We ran PET-MAD-S 1.6 calculations in UPET 0.3.1 for 9 crystals of four elements, and the table gives their elastic constant C44, elastic constant C11, density and Young's modulus.

| crystal | C44 (GPa) | C11 (GPa) | density (g/cm³) | Young's modulus (GPa) |
|---|---|---|---|---|
| RbSrInP2 (P-4m2) | 3.5 | 40 | 3.109 | 23 |
| Rb2CdI2Cl2 (I4/mmm) | 3.8 | 35 | 3.977 | 20 |
| K6NbPSe8 (R3) | 7.9 | 23 | 3.221 | 13 |
| Ag2HgSnSe4 (I-42m) | 15.8 | 54 | 6.259 | 28 |
| GaInBiAs (R3m) | 23.1 | 87 | 6.447 | 66 |
| HfTi3As3C (R3m) | 106.9 | 243 | 7.336 | 198 |
| TaWMo3P5 (P3m1) | 150.5 | 321 | 9.123 | 313 |
| TiWPC (P-6m2) | 183.2 | 358 | 9.189 | 331 |
| Ta2Nb2WC5 (R-3m) | 195.7 | 428 | 11.907 | 346 |

No crystal here exceeds the Young's modulus of Ta2Nb2WC5, which is 346 GPa, and none falls below that of K6NbPSe8, which is 13 GPa. Every crystal holds the same position whether the table is sorted by Young's modulus or by elastic constant C11. Of the crystals in the table, 3 contain tungsten. Their mean Young's modulus is 330 GPa, and that of the others is 58 GPa.